# Computed median optical transition energy and onset of strong absorption of crystals that contain molybdenum

Below are r2SCAN (shifted to the HSE06 gap) values of median optical transition energy and onset of strong absorption for 9 crystals that contain molybdenum, obtained with VASP 6.6.1.

| crystal | structure | median optical transition energy (eV) | onset of absorption above 10 per μm (eV) |
|---|---|---|---|
| Nb2MoO8 | Cmm2 | 6.65 | 3.766 |
| Ta2MoO8 | Cmm2 | 6.85 | 3.721 |
| V2MoO8 | Cmm2 | 6.00 | 3.486 |
| W3MoO12 | I4mm | 5.81 | 2.619 |
| MoSi2 | P6_222 | 3.97 | 1.683 |
| Mo3Si4Ge2 | C2 | 3.49 | 1.520 |
| MoSiGe | P3_212 | 3.31 | 1.460 |
| Mn3MoO6 | R-3 | 2.31 | 1.440 |
| Mo3SiGe5 | C2 | 2.81 | 1.230 |

A higher onset of strong absorption tends to go with a higher median optical transition energy. Counter to this, the median optical transition energy of Nb2MoO8 (6.65 eV) is lower than that of Ta2MoO8 (6.85 eV), although Nb2MoO8 has the higher onset of strong absorption (3.766 eV against 3.721 eV). Down the group, the onset of strong absorption shows no steady trend: V2MoO8 3.486 eV, Nb2MoO8 3.766 eV, Ta2MoO8 3.721 eV. Extremes of onset of strong absorption: Nb2MoO8 at 3.766 eV and Mo3SiGe5 at 1.230 eV. The 5 crystals that contain oxygen have a mean onset of strong absorption of 3.006 eV, against 1.473 eV for the rest.